Below are density and minimum direct gap for 17 crystals of space group C2/m. The values come from vdW-DF-C09 calculations run in SIESTA.

<table>
<tr><th>crystal</th><th>density (g/cm³)</th><th>minimum direct gap (eV)</th></tr>
<tr><td>ZrHf2Se6</td><td>6.951</td><td>0.49</td></tr>
<tr><td>GeSnBi4Se8</td><td>7.192</td><td>0.19</td></tr>
<tr><td>YNbO4</td><td>4.475</td><td>3.75</td></tr>
<tr><td>Ba2LaNbO6</td><td>6.258</td><td>3.16</td></tr>
<tr><td>AgBiCl4</td><td>4.820</td><td>1.44</td></tr>
<tr><td>Sn3Se2S4</td><td>4.924</td><td>0.83</td></tr>
<tr><td>Si3SnO8</td><td>5.086</td><td>2.81</td></tr>
<tr><td>SiGePb2O8</td><td>7.732</td><td>0.73</td></tr>
<tr><td>CdSn3O4</td><td>6.860</td><td>0.99</td></tr>
<tr><td>TiSi3O8</td><td>4.209</td><td>1.66</td></tr>
<tr><td>Hf2SiGeO8</td><td>7.593</td><td>1.37</td></tr>
<tr><td>Sr2ZrHfN4</td><td>7.323</td><td>0.66</td></tr>
<tr><td>SbSeS</td><td>5.255</td><td>0.80</td></tr>
<tr><td>NaAgO2</td><td>5.304</td><td>0.86</td></tr>
<tr><td>NaN3</td><td>1.959</td><td>4.30</td></tr>
<tr><td>LuNbO4</td><td>6.222</td><td>3.48</td></tr>
<tr><td>ZrSi3O8</td><td>4.637</td><td>2.93</td></tr>
</table>

As a rule, where the density is higher, the minimum direct gap is smaller. The tendency does not always hold. For Ba2LaNbO6, the density is higher than for Sn3Se2S4 (6.258 g/cm³ against 4.924 g/cm³), and still its minimum direct gap is larger (3.16 eV against 0.83 eV). Split the table into the 3 crystals that contain germanium and the rest. The mean density is 7.506 g/cm³ in the first group and 5.306 g/cm³ in the second. SiGePb2O8 has the highest density in the table, 7.732 g/cm³. NaN3 has the lowest, 1.959 g/cm³.